# A computational survey of minimum direct gap, ionisation energy and electron affinity in films that contain silicon

The table gives the minimum direct gap, ionisation energy and electron affinity of 14 films that contain silicon, all of which I computed at the optB86b-vdW level using VASP. For the crystal structures, I relied on a prior relaxation performed with PBE.

| crystal | crystal structure | film | minimum direct gap (eV) | ionisation energy (eV) | electron affinity (eV) |
|---|---|---|---|---|---|
| SiO2(100) | P4_12_12 | 7.6 Å | 5.454 | 8.207 | 2.75 |
| SiGe(110) | zinc blende | 15.9 Å, H-capped | 0.935 | 4.609 | 3.67 |
| SiGe3(11-20) | P3m1 | 12.0 Å, H-capped | 0.937 | 4.561 | 3.72 |
| Si2Ge(100) | C2/m | 11.8 Å, H-capped | 0.999 | 4.715 | 3.72 |
| SiGe2Sn(11-20) | R3m | 8.4 Å, H-capped | 1.157 | 4.715 | 3.81 |
| Si4H(111) | – | 13 Å, H-capped, H at the surface | 1.693 | 4.936 | 3.91 |
| SiGeSn2(110) | Imm2 | 12.4 Å, H-capped | 0.551 | 4.774 | 4.22 |
| Si2GeC(11-20) | P3m1 | 3.5 Å | 0.149 | 4.646 | 4.50 |
| Si4Br(111) | – | 13 Å, H-capped, Br at the surface | 1.507 | 5.495 | 4.64 |
| TiSiO4(010) | Pmn2_1 | 9.0 Å | 3.072 | 7.763 | 4.93 |
| ZnSiAsP(11-20) | – | 8 Å, As at the surface | 0.247 | 5.103 | 4.95 |
| Si4Cl(111) | – | 13 Å, H-capped, Cl at the surface | 1.549 | 5.860 | 4.96 |
| Si4F(111) | – | 13 Å, H-capped, F at the surface | 1.481 | 6.797 | 5.93 |
| SiGeO4(100) | P2_1 | 13.2 Å | 1.069 | 7.081 | 6.01 |

The ionisation energy ranges from 4.561 eV for SiGe3(11-20) to 8.207 eV for SiO2(100). I observe a tendency for the minimum direct gap to increase along with the ionisation energy, with some exceptions.

Compare SiGeO4(100) and Si4H(111). The ionisation energy of SiGeO4(100) is higher (7.081 eV against 4.936 eV), but its minimum direct gap is smaller (1.069 eV against 1.693 eV), contrary to the tendency. Among the crystals, 3 contain oxygen. Their mean ionisation energy is 7.684 eV, compared with 5.110 eV for the others.